Calculated density, mean nearest-neighbour distance and density of states near the Fermi level of crystals that contain tin

This table gives calculated values of density, mean nearest-neighbour distance and density of states near the Fermi level for 14 crystals that contain tin. The calculations were done with PBE in CP2K. Unlike the other columns, the mean atomic mass is simply worked out from the formula of each crystal.

| crystal | structure | mean atomic mass (u) | density (g/cm³) | mean nearest-neighbour distance (Å) | DOS within 0.2 eV of the Fermi level (states/eV per atom) |
|---|---|---|---|---|---|
| In2AuSn | P-6m2 | 136.3 | 8.807 | 2.9842 | 0.45 |
| AuSnTeSe | R3m | 130.6 | 8.379 | 2.8956 | 0.44 |
| SnPbBiSb | R3m | 164.2 | 7.667 | 3.1854 | 0.48 |
| ZrSnTe4 | P-4m2 | 120.1 | 6.040 | 2.9755 | 0.55 |
| Ge3Sn5 | P-43m | 101.4 | 5.275 | 2.7346 | 0.07 |
| AuPtSn8 | C222 | 134.2 | 8.553 | 2.8601 | 0.40 |
| Si3Ge3Sn2C2 | R3m | 56.4 | 4.686 | 2.2325 | 0.10 |
| SnC | R3m | 65.4 | 6.381 | 2.0506 | 0.08 |
| GeSn3C2 | P3m1 | 75.5 | 6.020 | 2.3012 | 0.17 |
| GeSnPbC | Pmm2 | 102.6 | 6.854 | 2.4090 | 0.33 |
| Cd2SnTe3 | I4/mmm | 121.1 | 6.605 | 3.0896 | 0.28 |
| ZnSnO2 | P4/mmm | 54.0 | 6.402 | 2.3810 | 0.21 |
| Hf3Sn | Fm-3m | 163.5 | 12.401 | 3.0527 | 1.62 |
| CuAgPtSn | F-43m | 121.3 | 11.768 | 2.8120 | 0.38 |

The largest mean nearest-neighbour distance in this table is that of SnPbBiSb, 3.1854 Å, while the smallest is that of SnC, 2.0506 Å. The mean nearest-neighbour distance and the mean atomic mass tend to rise together in this table, although not without exception. Compared with AuPtSn8, Cd2SnTe3 has the larger mean nearest-neighbour distance (3.0896 Å against 2.8601 Å), yet its mean atomic mass of 121.1 u is lower than the 134.2 u of AuPtSn8. The same thing happens with ZrSnTe4 and CuAgPtSn. Although ZrSnTe4 has a larger mean nearest-neighbour distance than CuAgPtSn (2.9755 Å versus 2.8120 Å), its mean atomic mass is lower (120.1 u versus 121.3 u). Compare GeSnPbC with ZnSnO2. Their mean nearest-neighbour distance is almost identical, at 2.4090 Å and 2.3810 Å, yet the mean atomic mass is 102.6 u for GeSnPbC and 54.0 u for ZnSnO2.